### Minimum direct gap and volume per atom of crystals of space group P4/mmm, as calculated

What you see in the table are the minimum direct gap and volume per atom of 12 crystals of space group P4/mmm, calculated with WC using Quantum ESPRESSO.

```
crystal	minimum direct gap (eV)	volume per atom (Å³)
ScInN2	0.79	11.978
NaLiCl2	5.37	19.778
GaAlN2	2.08	8.937
InAlN2	2.32	10.801
RbLaTi2O6	2.02	12.016
RbLaHf2O6	3.56	13.807
BaSrZr2O6	3.47	14.422
Ba2TiSnO6	2.12	13.369
MgZnO2	2.80	9.599
BaZr2PbO6	3.41	14.479
NaLaZr2O6	3.27	13.794
HfSnO4	0.80	10.882
```

Of all the crystals here, NaLiCl2 has the largest volume per atom, at 19.778 Å³, and GaAlN2 has the smallest, at 8.937 Å³. As a rough pattern, crystals with a larger volume per atom also tend to have a larger minimum direct gap, though not every pair follows it. RbLaTi2O6 and MgZnO2 go against the trend. RbLaTi2O6 has the larger volume per atom of the two (12.016 Å³ versus 9.599 Å³), but its minimum direct gap of 2.02 eV is smaller than the 2.80 eV we get for MgZnO2. If we split the table, the 3 crystals that contain nitrogen average 10.572 Å³ in volume per atom, and the others average 13.572 Å³.